A comparison of band gaps in crystals that contain scandium

The table below lists the band gaps of 9 crystals that contain scandium, calculated with r2SCAN in VASP. The column for mean atomic mass is derived from the chemical formulae rather than from the calculations.

```
crystal               mean atomic mass (u)  band gap (eV)
LaScCdO4 (I4mm)                       51.5           1.29
Sc2GaInCd2C4 (I-42m)                  54.7           0.65
ScBr3 (ReO3 type)                     71.2           2.28
ScAl2B5P8 (Cm)                        25.0           0.62
LaLu5Sc2O12 (Cm)                      64.8           4.26
Sc2In2P3F3 (C2)                       46.9           0.73
LuScGa6N8 (C2/m)                      46.9           0.21
ScCd (CsCl type)                      78.7           0.00
Y3ScGa2N6 (C2/m)                      44.6           1.35
```

LaLu5Sc2O12 shows the largest band gap in the set, 4.26 eV, while the smallest band gap, 0.00 eV, is found for ScCd. No clear relation between band gap and mean atomic mass is apparent in this table.